The table lists the density of states near the Fermi level, mean nearest-neighbour distance and band gap of 10 crystals that contain oxygen, calculated with LDA in GPAW 26.7.0. The mean atomic mass is not a calculated result but follows from the formula.

```json
[
  {"crystal": "ReO3", "structure": "ReO3 type", "DOS within 0.2 eV of the Fermi level (states/eV per atom)": 0.206, "mean atomic mass (u)": 58.6, "mean nearest-neighbour distance (Å)": 1.851, "band gap (eV)": 0.0},
  {"crystal": "NaSrTa2O6", "structure": "Cmmm", "DOS within 0.2 eV of the Fermi level (states/eV per atom)": 0.167, "mean atomic mass (u)": 56.9, "mean nearest-neighbour distance (Å)": 2.103, "band gap (eV)": 0.0},
  {"crystal": "FeCoPb2O6", "structure": "Fm-3m", "DOS within 0.2 eV of the Fermi level (states/eV per atom)": 0.614, "mean atomic mass (u)": 62.5, "mean nearest-neighbour distance (Å)": 2.033, "band gap (eV)": 0.0},
  {"crystal": "Sr2TiNbO6", "structure": "P4/mmm", "DOS within 0.2 eV of the Fermi level (states/eV per atom)": 0.180, "mean atomic mass (u)": 41.2, "mean nearest-neighbour distance (Å)": 2.104, "band gap (eV)": 0.0},
  {"crystal": "SnO", "structure": "P4/nmm", "DOS within 0.2 eV of the Fermi level (states/eV per atom)": 0.073, "mean atomic mass (u)": 67.4, "mean nearest-neighbour distance (Å)": 2.198, "band gap (eV)": 0.0},
  {"crystal": "BaCu3O4", "structure": "Cmmm", "DOS within 0.2 eV of the Fermi level (states/eV per atom)": 0.373, "mean atomic mass (u)": 49.0, "mean nearest-neighbour distance (Å)": 2.005, "band gap (eV)": 0.0},
  {"crystal": "KNb2BiO6", "structure": "I-42m", "DOS within 0.2 eV of the Fermi level (states/eV per atom)": 0.317, "mean atomic mass (u)": 53.0, "mean nearest-neighbour distance (Å)": 2.114, "band gap (eV)": 0.0},
  {"crystal": "SrPbO3", "structure": "cubic perovskite", "DOS within 0.2 eV of the Fermi level (states/eV per atom)": 0.120, "mean atomic mass (u)": 68.6, "mean nearest-neighbour distance (Å)": 2.261, "band gap (eV)": 0.0},
  {"crystal": "WSiO4", "structure": "F-43m", "DOS within 0.2 eV of the Fermi level (states/eV per atom)": 0.786, "mean atomic mass (u)": 46.0, "mean nearest-neighbour distance (Å)": 1.661, "band gap (eV)": 0.0},
  {"crystal": "WClO2", "structure": "P4/mmm", "DOS within 0.2 eV of the Fermi level (states/eV per atom)": 0.332, "mean atomic mass (u)": 62.8, "mean nearest-neighbour distance (Å)": 2.001, "band gap (eV)": 0.0}
]
```

The density of states near the Fermi level and the mean nearest-neighbour distance tend to move in opposite directions: a higher density of states near the Fermi level usually goes with a smaller mean nearest-neighbour distance. FeCoPb2O6 and ReO3 go against this tendency. The density of states near the Fermi level of FeCoPb2O6 is higher (0.614 states/eV per atom against 0.206 states/eV per atom), yet its mean nearest-neighbour distance is larger: 2.033 Å against 1.851 Å. At 2.261 Å, the mean nearest-neighbour distance of SrPbO3 is the largest in the table. The smallest is that of WSiO4, at 1.661 Å.